Using LDA in VASP, minimum direct gap and lattice parameter a were calculated for 10 crystals with the wurtzite structure, and the table gives the results. Unlike the other columns, the mean atomic mass comes from the formula, not from the calculations.

<table>
<tr><th>crystal</th><th>minimum direct gap (eV)</th><th>a (Å)</th><th>mean atomic mass (u)</th></tr>
<tr><td>CuH</td><td>1.42</td><td>2.7912</td><td>32.3</td></tr>
<tr><td>GeC</td><td>2.94</td><td>3.2197</td><td>42.3</td></tr>
<tr><td>BAs</td><td>2.28</td><td>3.3405</td><td>42.9</td></tr>
<tr><td>SnC</td><td>1.14</td><td>3.5294</td><td>65.4</td></tr>
<tr><td>GaAs</td><td>0.52</td><td>3.9541</td><td>72.3</td></tr>
<tr><td>AlAs</td><td>1.72</td><td>3.9826</td><td>51.0</td></tr>
<tr><td>CdS</td><td>1.03</td><td>4.0854</td><td>72.2</td></tr>
<tr><td>MgSe</td><td>2.55</td><td>4.1784</td><td>51.6</td></tr>
<tr><td>CdSe</td><td>0.47</td><td>4.2595</td><td>95.7</td></tr>
<tr><td>GeTe</td><td>0.59</td><td>4.9804</td><td>100.1</td></tr>
</table>

GeTe shows the largest lattice parameter a here (4.9804 Å), CuH the smallest (2.7912 Å). The lattice parameter a and the mean atomic mass tend to rise together: a crystal whose lattice parameter a is larger usually has a higher mean atomic mass. MgSe runs against this: its lattice parameter a is larger than that of GaAs (4.1784 Å against 3.9541 Å), yet its mean atomic mass, 51.6 u, is lower than the 72.3 u of GaAs. In AlAs versus SnC the tendency breaks down too. Although AlAs has the larger lattice parameter a, at 3.9826 Å against 3.5294 Å, the mean atomic mass of AlAs (51.0 u) is lower than that of SnC (65.4 u). Down the group, the lattice parameter a shows no steady trend: BAs 3.3405 Å, AlAs 3.9826 Å, GaAs 3.9541 Å.